Using revPBE+D3(BJ) in Quantum ESPRESSO, I worked out the band gaps for 14 crystals that contain gallium, and these calculated values make up the table below. All structures had first been relaxed with PBE, and these relaxed structures were then used for the calculations. The mean atomic mass was not calculated but simply worked out from each formula.

```json
[
  {"crystal": "AlGa6Sb2As5 (Cm)", "mean atomic mass (u)": 76, "band gap (eV)": 0.000},
  {"crystal": "GaPO4 (P3_121)", "mean atomic mass (u)": 27, "band gap (eV)": 4.624},
  {"crystal": "Ga3Sb2As (P3m1)", "mean atomic mass (u)": 88, "band gap (eV)": 0.000},
  {"crystal": "GaInAsP (Pmm2)", "mean atomic mass (u)": 73, "band gap (eV)": 0.163},
  {"crystal": "Ga4In3As7 (R3m)", "mean atomic mass (u)": 82, "band gap (eV)": 0.000},
  {"crystal": "GaAlN2 (P-4m2)", "mean atomic mass (u)": 31, "band gap (eV)": 2.736},
  {"crystal": "GaAlAs2 (R3m)", "mean atomic mass (u)": 62, "band gap (eV)": 0.754},
  {"crystal": "Ga3As2P (I-4m2)", "mean atomic mass (u)": 65, "band gap (eV)": 0.675},
  {"crystal": "GaInP2 (P-4m2)", "mean atomic mass (u)": 62, "band gap (eV)": 0.902},
  {"crystal": "GaAlSb2 (R3m)", "mean atomic mass (u)": 85, "band gap (eV)": 0.220},
  {"crystal": "GaSbO4 (P3_121)", "mean atomic mass (u)": 43, "band gap (eV)": 2.318},
  {"crystal": "Al3Ga4As7 (R3m)", "mean atomic mass (u)": 63, "band gap (eV)": 0.684},
  {"crystal": "GaInSbP (Pmm2)", "mean atomic mass (u)": 84, "band gap (eV)": 0.000},
  {"crystal": "GaBSbAs (R3m)", "mean atomic mass (u)": 69, "band gap (eV)": 0.749}
]
```

Crystals whose mean atomic mass is higher mostly turn out to have a smaller band gap. One exception concerns GaAlSb2 and AlGa6Sb2As5. The mean atomic mass is higher for GaAlSb2 (85 u) than for AlGa6Sb2As5 (76 u), while the band gap of GaAlSb2, at 0.220 eV, is larger than that of AlGa6Sb2As5, at 0.000 eV.